Listed below are 7 crystals that contain vanadium with their Young's modulus and volume per atom. All values were calculated with PET-OMat-S, using UPET 0.3.1.

| crystal | Young's modulus (GPa) | volume per atom (Å³) |
|---|---|---|
| Nb4V2C3N3 (C2/m) | 356.63 | 10.565 |
| Ta2VMo3 (P4/mmm) | 142.79 | 16.098 |
| Ta2NbVSi2 (P3m1) | 101.50 | 16.877 |
| V2CrRh5 (Imm2) | 259.45 | 13.588 |
| ScVSi2 (Pmn2_1) | 205.54 | 15.480 |
| Hf2Ti2VN5 (I4mm) | 355.25 | 10.452 |
| La2VAlO6 (P4/mmm) | 228.00 | 11.756 |

Crystals with a higher Young's modulus mostly have a smaller volume per atom. One exception: Nb4V2C3N3 has a higher Young's modulus than Hf2Ti2VN5, 356.63 GPa against 355.25 GPa, but a larger volume per atom, 10.565 Å³ against 10.452 Å³.